I computed the band gaps for 10 crystals of space group I4/mmm with HSE06@PBE, using GPAW 26.7.0, and collect the results in the following table. The geometries come from a prior relaxation with PBEsol. The mean atomic mass is not a result of my calculations. It follows directly from the formula.

| crystal | band gap (eV) | mean atomic mass (u) |
|---|---|---|
| Li2P2C | 1.48 | 17.57 |
| MgC2 | 2.61 | 16.11 |
| SrC2 | 2.78 | 37.21 |
| Na5Li3F8 | 9.10 | 17.98 |
| Sr2HfO4 | 5.52 | 59.68 |
| Sr4Sb2O | 1.60 | 87.14 |
| CaC2 | 2.42 | 21.37 |
| K2ZnF4 | 6.86 | 31.37 |
| Ba2HfO4 | 4.98 | 73.88 |
| Mg4Sb2O | 0.66 | 50.96 |

I find the largest band gap for Na5Li3F8 (9.10 eV) and the smallest for Mg4Sb2O (0.66 eV). Knowing the band gap of a crystal in this table tells me little about its mean atomic mass.